## Computed minimum direct gaps for crystals of space group P4/mmm that contain chlorine

Using VASP at the HSE06 level, we calculated the minimum direct gaps of 6 crystals of space group P4/mmm that contain chlorine. The table summarizes the results. Before the calculations, each crystal structure was relaxed with LDA. Mean atomic masses follow from the composition and are not outputs of the calculations.

\begin{tabular}{lrr}
\hline
crystal & mean atomic mass (u) & minimum direct gap (eV) \\
\hline
RbCuPb2Cl6 & 77.61 & 2.65 \\
RbKPb2Cl6 & 75.17 & 2.34 \\
RbNaPb2Cl6 & 73.56 & 2.36 \\
RbLiPb2Cl6 & 71.95 & 2.36 \\
Cs2LiSbCl6 & 60.72 & 0.61 \\
TiCl2O & 33.69 & 2.60 \\
\hline
\end{tabular}

Across these crystals, the minimum direct gap does not follow the mean atomic mass in any evident way. RbCuPb2Cl6 has the largest minimum direct gap in the table at 2.65 eV, while Cs2LiSbCl6 has the smallest at 0.61 eV.